Computed minimum direct gap and mean nearest-neighbour distance of selected crystals that contain lanthanum

For 10 crystals that contain lanthanum, minimum direct gap and mean nearest-neighbour distance were computed at the r2SCAN level using VASP 6.6.1 and are summarized in the table. Unlike the other columns, the mean atomic mass follows from the chemical formula rather than from calculation.

| crystal | mean atomic mass (u) | minimum direct gap (eV) | mean nearest-neighbour distance (Å) |
|---|---|---|---|
| LaAlCu2O4 (C2/m) | 45 | 1.8 | 1.8990 |
| La2TiO5 (Pnma) | 51 | 4.0 | 2.0741 |
| KLaTi2O6 (Amm2) | 37 | 2.5 | 2.0882 |
| KLaMgTeO6 (F-43m) | 43 | 3.4 | 2.0986 |
| La2Y2Al2O9 (P3m1) | 44 | 2.6 | 2.1411 |
| LaZrNO2 (Imma) | 55 | 2.3 | 2.1674 |
| LaScO3 (P-6m2) | 46 | 2.4 | 2.2252 |
| La3LuO6 (Pm) | 69 | 4.4 | 2.3142 |
| LaYCu2Te2O2 (P4mm) | 80 | 1.7 | 2.4750 |
| La3BiCl4O4 (I4mm) | 69 | 4.6 | 2.5975 |

Minimum direct gap varies independently of mean nearest-neighbour distance across the listed crystals, as far as the table shows. Despite similar mean nearest-neighbour distance (2.0741 Å for La2TiO5, 2.0882 Å for KLaTi2O6), the minimum direct gap differs markedly: 4.0 eV against 2.5 eV. La3BiCl4O4 has the largest minimum direct gap in the table (4.6 eV), and LaYCu2Te2O2 has the smallest minimum direct gap (1.7 eV).